For 9 crystals that contain arsenic I calculated the minimum optical phonon frequency and Poisson's ratio with LDA, running the calculations in GPAW 26.7.0. The results are in the table that follows.

```
crystal,structure,min. optical phonon at Γ (cm⁻¹),Poisson's ratio
Ba2TaAsO6,Fm-3m,-124.1,0.29
In4SbAs2P,P-42m,47.6,0.30
In3As2P,C2,53.5,0.30
AlInAs2,R3m,54.2,0.28
Al3Sb2As,I-4m2,62.4,0.26
Ga4SbAs2P,P-42m,66.9,0.26
GaB2SbAs2,I-4m2,86.5,0.21
Al3AsP2,Imm2,107.5,0.28
ZrRhAs,half-Heusler,199.1,0.33
```

The highest minimum optical phonon frequency in the table belongs to ZrRhAs, at 199.1 cm⁻¹, and the lowest to Ba2TaAsO6, at -124.1 cm⁻¹. There is no clear tendency linking the minimum optical phonon frequencies and the Poisson's ratios of these crystals.

In the table below I list a negative frequency wherever the calculation gave an imaginary one. An imaginary frequency means that the structure is not stable in this form.